The lattice parameter a and formation energy of crystals of space group Imma that contain nitrogen compared

In the table that follows, each of 9 crystals of space group Imma that contain nitrogen is listed with its lattice parameter a and formation energy, as calculated in UPET with PET-OMAD-S.

| crystal | a (Å) | formation energy (eV/atom) |
|---|---|---|
| Zr2CN | 6.5177 | -1.516 |
| Zr2HfTiN4 | 6.3124 | -1.927 |
| ScGaN2 | 6.2106 | -1.087 |
| Ge2SnN4 | 6.0099 | -0.003 |
| ZrSi2N4 | 5.8498 | -1.005 |
| Ge2SiN4 | 5.6849 | -0.504 |
| Si2GeN4 | 5.5871 | -0.777 |
| Zr3TiN4 | 4.4839 | -1.926 |
| ZrTi3N4 | 4.3127 | -1.913 |

If we compare the formation energy with the lattice parameter a, no clear pattern emerges from these crystals. The crystals Zr2HfTiN4 and ZrTi3N4 have nearly the same formation energy, -1.927 eV/atom and -1.913 eV/atom, yet their lattice parameter a differs clearly: 6.3124 Å against 4.3127 Å.

Of all the crystals in the table, Ge2SnN4 has the highest formation energy, -0.003 eV/atom, and Zr2HfTiN4 the lowest, -1.927 eV/atom. For the 3 crystals that contain germanium, the formation energy averages -0.428 eV/atom, whereas the remaining crystals have a mean of -1.562 eV/atom.